# Calculated minimum direct gap and surface energy of films with (100) faces

Listed here are minimum direct gap and surface energy for 11 films with (100) faces. They were obtained from calculations with GPAW at the PBEsol level.

| crystal | crystal structure | film | minimum direct gap (eV) | surface energy (J/m²) |
|---|---|---|---|---|
| Al3In2As5(100) | Imm2 | 6.2 Å | 0.570 | 0.7 |
| In3Sb2As(100) | I-4m2 | 9.1 Å | 0.613 | 0.5 |
| NaZnP(100) | P4/nmm | 8.0 Å | 0.695 | 0.6 |
| GaIn2As3(100) | I-4m2 | 8.4 Å | 0.834 | 0.6 |
| YSc2InN4(100) | I4/mmm | 7.0 Å | 1.030 | 1.1 |
| Te8S(100) | C2 | 3.7 Å | 1.221 | 0.2 |
| ZnSb2O6(100) | P4_2/mnm | 9.4 Å | 1.454 | 1.2 |
| RbLiS(100) | P4/nmm | 8.7 Å | 2.278 | 0.4 |
| Ca3H2I4(100) | I4/mmm | 13.4 Å | 2.356 | 0.2 |
| MgSiN2(100) | Pna2_1 | 5.3 Å | 2.448 | 1.9 |
| ZrO2(100) | P2_1/c | 10.1 Å | 3.472 | 1.6 |

Sorting the crystals by surface energy gives no systematic ordering of the minimum direct gap. In this table the minimum direct gap is largest for ZrO2(100) and smallest for Al3In2As5(100), with values of 3.472 eV and 0.570 eV.